Calculated band gaps for crystals that contain potassium

We calculate the band gaps of 10 crystals that contain potassium with PBE, running FLEUR MaX-R8.1, and collect the results in this table. The calculations start from structures already relaxed with PBEsol. The mean atomic mass column needs only the formula of each crystal, not a calculation.

```
crystal   structure  mean atomic mass (u)  band gap (eV)
KAlF4        P4/mbm                  23.7            7.2
K2Na3F5        R-3m                  24.2            6.2
KI        rock salt                  83.0            4.0
K2HgO2       I4/mmm                  62.2            2.2
KMgAs        P4/nmm                  46.1            1.3
K5AgTe3       P-62m                  76.2            1.2
K2CuBiI6      Fm-3m                 111.2            0.2
K3As       P6_3/mmc                  48.1            0.2
KGaIn2        F-43m                  84.6            0.0
KNdTe2         R-3m                 109.6            0.0
```

The mean atomic mass and the band gap tend to move in opposite directions: a higher mean atomic mass usually comes with a smaller band gap. KI and K3As run against this tendency: KI has the higher mean atomic mass (83.0 u against 48.1 u), yet its band gap is larger (4.0 eV against 0.2 eV). The mean atomic mass of K2CuBiI6 (111.2 u) is higher than that of KGaIn2 (84.6 u), and still the band gap of K2CuBiI6, 0.2 eV, is larger than the 0.0 eV of KGaIn2. This pair also runs against the tendency. KI and KGaIn2 have nearly the same mean atomic mass (83.0 u and 84.6 u) but clearly different band gaps (4.0 eV and 0.0 eV). Measured band gaps are usually larger than those that PBE gives.